Table of volume per atom and density for crystals that contain nitrogen

Calculations with PBE, run in the unnamed plane-wave code, provide the volume per atom and density of the 10 crystals that contain nitrogen below. The formula of each crystal fixes its mean atomic mass, so this column is not a calculated result.

| crystal | structure | mean atomic mass (u) | volume per atom (Å³) | density (g/cm³) |
|---|---|---|---|---|
| CrN2 | Pnnm | 26.7 | 8.4 | 5.30 |
| ZrWN2 | R-3m | 75.8 | 11.1 | 11.37 |
| AlGa5N6 | P3m1 | 38.3 | 11.6 | 5.50 |
| RhN | Imm2 | 58.5 | 12.2 | 7.98 |
| Mo4N | P-43m | 79.6 | 14.9 | 8.86 |
| GdN | rock salt | 85.6 | 15.5 | 9.19 |
| Ge2SnN2 | P-6m2 | 58.4 | 22.0 | 4.41 |
| Ca2ZrN2 | R-3m | 39.9 | 27.1 | 2.44 |
| Ca3Si2N | P4mm | 31.7 | 29.4 | 1.79 |
| Sc3Hf2N | P6/mmm | 84.3 | 33.7 | 4.15 |

The volume per atom ranges from 8.4 Å³ for CrN2 to 33.7 Å³ for Sc3Hf2N. In most pairs of crystals, the one with the higher density has the smaller volume per atom. Compared with CrN2, GdN has a higher density (9.19 g/cm³ against 5.30 g/cm³) and still a volume per atom that is larger (15.5 Å³ against 8.4 Å³). The mean atomic mass explains why GdN is denser than CrN2 despite its larger volume per atom. It is 85.6 u for GdN and 26.7 u for CrN2.